Below are calculated density of states near the Fermi level and change in volume per atom for 12 point defects in crystals that contain scandium. The method throughout is PBEsol, and the code is Quantum ESPRESSO 7.5.

```
crystal     crystal structure                      defect  DOS within 0.4 eV of the Fermi level (states/eV per atom)  change in volume (%)
ScTiN2                   P3m1                     16.7% S                                                       0.32                 8.832
Sc2TiAgN4               P-6m2                       25% C                                                       0.37                 1.918
ScN                 rock salt  Pb-doped, cell of 32 atoms                                                       0.12                 1.513
LiScTaS4                 P2/m                    6.25% Cl                                                       0.25                 1.322
ScNbCS                    R3m                       25% B                                                       0.40                 1.234
ScTe                 P6_3/mmc                     6.25% Y                                                       0.56                 1.002
ScTi3N4                  R-3m                    8.33% Nb                                                       0.35                 0.866
Sc2ZrAs2S2               Pmmm  Se-doped, cell of 28 atoms                                                       0.36                 0.783
ScRu                CsCl type  Ta-doped, cell of 32 atoms                                                       0.78                -0.201
ScAuSi                  P-6m2                    12.5% Ti                                                       0.37                -1.241
YSc2N3                  P-3m1  Hf-doped, cell of 36 atoms                                                       0.07                -1.410
Sc2SnS4                P4/mmm                     6.25% N                                                       0.29                -3.511
```

No crystal in the table has a change in volume per atom above that of ScTiN2 with 16.7% S (8.832 %) or below that of Sc2SnS4 with 6.25% N (-3.511 %). We see no clear connection between the density of states near the Fermi level and the change in volume per atom in these crystals. Averaged over the 3 crystals that contain titanium, the change in volume per atom is 3.872 %, compared with -0.057 % for the remaining ones.